Computed values for point defects in crystals that contain gallium: change in volume per atom and distance to the site's neighbours

Below, 10 point defects in crystals that contain gallium are compared by their change in volume per atom and distance to the site's neighbours, each calculated with CHGNet 0.3.0 as implemented in the chgnet package.

| crystal | crystal structure | defect | change in volume (%) | mean distance to neighbours (Å) |
|---|---|---|---|---|
| GaInCu2Te4 | I-4 | Ge-doped, cell of 32 atoms | 0.3 | 2.7321 |
| AlGa3SbP3 | P3m1 | Mg-doped, cell of 32 atoms | 1.1 | 2.5826 |
| GaFe3 | Cu3Au type | Zn-doped, cell of 32 atoms | 0.1 | 2.5680 |
| AlGa2Sb2P | P3m1 | As-doped, cell of 24 atoms | -1.8 | 2.5096 |
| Al2GaAs3 | P3m1 | Si-doped, cell of 24 atoms | -0.3 | 2.4293 |
| GaInP2 | R3m | 14.3% Zn | 0.1 | 2.4180 |
| GaBP2 | P-4m2 | 10% Si | -0.3 | 2.2748 |
| Ga3AlN4 | Pm | Cd-doped, cell of 32 atoms | 2.3 | 2.2045 |
| Al3Ga2InN6 | P3m1 | Ge-doped, cell of 36 atoms | 0.7 | 1.9299 |
| Al3GaO6 | R3 | Si-doped, cell of 40 atoms | -0.4 | 1.8555 |

No obvious connection between the change in volume per atom and the distance to the site's neighbours emerges from these values. Of all entries, Ge-doped GaInCu2Te4 shows the largest distance to the site's neighbours, 2.7321 Å, and Si-doped Al3GaO6 the smallest, 1.8555 Å. Of the crystals in the table, 6 contain aluminium. Their mean distance to the site's neighbours is 2.2519 Å, against 2.4982 Å for the others.